Calculated longitudinal speed of sound, elastic constant C33 and mean nearest-neighbour distance for crystals that contain indium

Calculations with LDA, run in CP2K 2026.2, gave the longitudinal speed of sound, elastic constant C33 and mean nearest-neighbour distance of 10 crystals that contain indium, which are listed in the table.

```
crystal             longitudinal speed of sound (km/s)  C33 (GPa)  mean nearest-neighbour distance (Å)
In2CuBiSe2 (I-4m2)                                3.43         65                                2.565
Al2GaInSb4 (P-4m2)                                4.28         81                                2.659
InTlS2 (P6_3/mmc)                                 3.71         93                                2.744
CuInS2 (P-4m2)                                    4.92        106                                2.316
AlInSbAs (P3m1)                                   4.37        119                                2.538
GaInP2 (P3m1)                                     5.38        169                                2.404
AlGaIn2O6 (P-6m2)                                 7.08        312                                1.950
Al2GaInO6 (R3)                                    7.89        356                                1.899
YSc2InN4 (I4/mmm)                                 7.91        363                                2.285
InBN2 (P-4m2)                                     7.74        449                                1.768
```

InBN2 gave the highest elastic constant C33 of all the crystals listed (449 GPa), and In2CuBiSe2 gave the lowest elastic constant C33 (65 GPa). The longitudinal speed of sound and the elastic constant C33 mostly rose together: crystals with a higher longitudinal speed of sound generally showed a higher elastic constant C33. The tendency did not hold for Al2GaInSb4 and InTlS2. Although the longitudinal speed of sound of Al2GaInSb4 was higher (4.28 km/s, compared with 3.71 km/s), its elastic constant C33 came out lower (81 GPa, compared with 93 GPa).